This section reports calculated longitudinal speed of sound, Poisson's ratio and Young's modulus for 14 crystals of four elements. All values were obtained with MACE-MPA-0 as implemented in MACE 0.3.16.

```
crystal       structure  longitudinal speed of sound (km/s)  Poisson's ratio  Young's modulus (GPa)
ZrTaSiGe           Pmmm                                5.01           0.3317                    149
CoCuPtMo9          P4mm                                5.23           0.4084                    131
PbSbAsO6           P312                                5.01           0.2945                    122
ZnCdSeO      I2_12_12_1                                4.14           0.3678                     57
LiCuAg6O4          I222                                3.73           0.3835                     53
AlIn2Fe3Co6        Immm                                5.82           0.3181                    200
LiCuRu2O6           R32                                6.51           0.3628                    149
BaCaLi2H6         Fm-3m                                6.43           0.1445                    112
La4BiSbO4        P4/nmm                                4.03           0.3126                     79
NaAgGeS3           P2_1                                3.77           0.3724                     27
SrZrAl4Pd4         P4mm                                4.39           0.3869                     62
ZnFeCo2Ni4         Pmm2                                5.80           0.3020                    215
BaSrSb2O6            Cm                                5.10           0.3530                     97
TiTa2CN2             Pm                                5.77           0.3352                    242
```

At the two ends of the range in longitudinal speed of sound are LiCuAg6O4, with 3.73 km/s, and LiCuRu2O6, with 6.51 km/s. Crystals with a higher Young's modulus tend to have a higher longitudinal speed of sound as well, although the relation is not strict.

One departure from the trend concerns ZrTaSiGe and BaCaLi2H6. With a Young's modulus of 149 GPa, ZrTaSiGe lies above BaCaLi2H6 at 112 GPa, but its longitudinal speed of sound, 5.01 km/s, is lower than that of BaCaLi2H6, 6.43 km/s. The tendency likewise fails for TiTa2CN2 relative to LiCuRu2O6. With values of 242 GPa and 149 GPa, the Young's modulus of TiTa2CN2 is higher, whereas its longitudinal speed of sound (5.77 km/s) is lower than that of LiCuRu2O6 (6.51 km/s).